Computed formation energies of crystals that contain chromium

For 9 crystals that contain chromium, the formation energies were calculated with LDA using VASP 6.6.1, and the results are collected in the table. The column for mean atomic mass was filled in from the formulas, not from the calculations. These calculations did not show whether all of these crystals can be made, and some of them exist only on paper.

| crystal | structure | mean atomic mass (u) | formation energy (eV/atom) |
|---|---|---|---|
| CrMoO6 | P42_12 | 30.5 | -1.995 |
| CrHO2 | Cmcm | 21.3 | -1.849 |
| Cr3MoO12 | Cmmm | 27.7 | -1.753 |
| Ti2NbVCr2N6 | P3m1 | 35.6 | -1.367 |
| Ti4VCrC4 | C2/m | 34.2 | -0.595 |
| Cr2Se3 | R-3 | 68.2 | -0.399 |
| NbCrAlC | P6_3mc | 46.0 | -0.350 |
| Cr3Fe2 | C2/m | 53.5 | 0.055 |
| TaCrWC | P3m1 | 107.2 | 0.063 |

On the whole, the formation energy was higher where the mean atomic mass was higher, although the tendency was not strict. The tendency did not hold for CrMoO6 and CrHO2. Although the mean atomic mass of CrMoO6 was higher (30.5 u, compared with 21.3 u), its formation energy came out lower (-1.995 eV/atom, compared with -1.849 eV/atom). The formation energy ranged from -1.995 eV/atom for CrMoO6 to 0.063 eV/atom for TaCrWC, so these two crystals had the lowest and the highest formation energy in the set.